# On the band gap and birefringence of crystals that contain oxygen

In the table that follows, 7 crystals that contain oxygen are listed together with their band gap and birefringence, as calculated with PBE in Quantum ESPRESSO 7.5. The geometries had been obtained in advance by relaxation with PBEsol.

| crystal | structure | band gap (eV) | birefringence, extraordinary less ordinary index |
|---|---|---|---|
| Mg4TiSiO8 | F-43m | 4.7 | 0.0000 |
| CaTiO3 | cubic perovskite | 2.0 | 0.0000 |
| Ba2LaTaO6 | Fm-3m | 3.6 | 0.0000 |
| La2O3 | P-3m1 | 3.9 | -0.0183 |
| YAlO3 | R-3c | 5.1 | -0.0488 |
| ScAl3O6 | P-3m1 | 4.2 | -0.0756 |
| AlBO3 | R-3c | 5.9 | -0.0819 |

Of the crystals listed, 3 contain aluminium. Their mean birefringence is -0.0688, against -0.0046 for the others. In general, a larger band gap is accompanied by a lower birefringence, although the relation is not strict. Comparison of Mg4TiSiO8 with La2O3 shows a departure from this pattern. The band gap of Mg4TiSiO8 is larger (4.7 eV compared with 3.9 eV), whereas its birefringence is higher (0.0000 compared with -0.0183). The band gaps obtained with PBE usually fall below the measured values.